**Volume per atom, formation energy and density across crystals that contain carbon**

We look at 11 crystals that contain carbon. Their volume per atom, formation energy and density were calculated with PET-MAD-S 1.6. The code was UPET 0.3.1. The mean atomic mass is not a calculated result. It follows from the formula.

\begin{tabular}{lrrrr}
\hline
crystal & volume per atom (Å³) & formation energy (eV/atom) & density (g/cm³) & mean atomic mass (u) \\
\hline
TaWCN (Pmm2) & 10.70 & -0.59 & 15.16 & 97.70 \\
TaC (rock salt) & 11.10 & -0.73 & 14.43 & 96.48 \\
HfNb2CN2 (I4/mmm) & 11.30 & -1.19 & 9.90 & 67.39 \\
TaNb4C5 (Amm2) & 11.65 & -0.34 & 8.73 & 61.26 \\
GeSnC (P3m1) & 21.05 & 1.52 & 5.35 & 67.78 \\
Si4Sn3C5 (P3m1) & 14.71 & 0.92 & 4.97 & 44.04 \\
Ga2CS (R3m) & 15.99 & -0.19 & 4.76 & 45.88 \\
Si3SnC4 (Amm2) & 11.74 & 0.05 & 4.44 & 31.38 \\
TiVC2 (P-4m2) & 12.28 & -0.24 & 4.15 & 30.71 \\
Mg2Ge2SeC2S (Fmm2) & 17.44 & -0.09 & 3.92 & 41.12 \\
Ag3Te2C3SN3 (Cm) & 27.14 & 0.30 & 3.51 & 57.41 \\
\hline
\end{tabular}

As a rule, a larger volume per atom comes with a higher formation energy. The rule is not strict. The tendency does not hold for HfNb2CN2 and TaWCN. The volume per atom is 11.30 Å³ for HfNb2CN2 and 10.70 Å³ for TaWCN. The formation energy is -1.19 eV/atom for HfNb2CN2 and -0.59 eV/atom for TaWCN, so lower for HfNb2CN2. Ga2CS and Si3SnC4 are another exception. The volume per atom of Ga2CS is larger, 15.99 Å³ against 11.74 Å³. Yet its formation energy is lower: -0.19 eV/atom against 0.05 eV/atom. 3 crystals here contain tin. Their mean formation energy is 0.83 eV/atom. For the others, it is -0.38 eV/atom.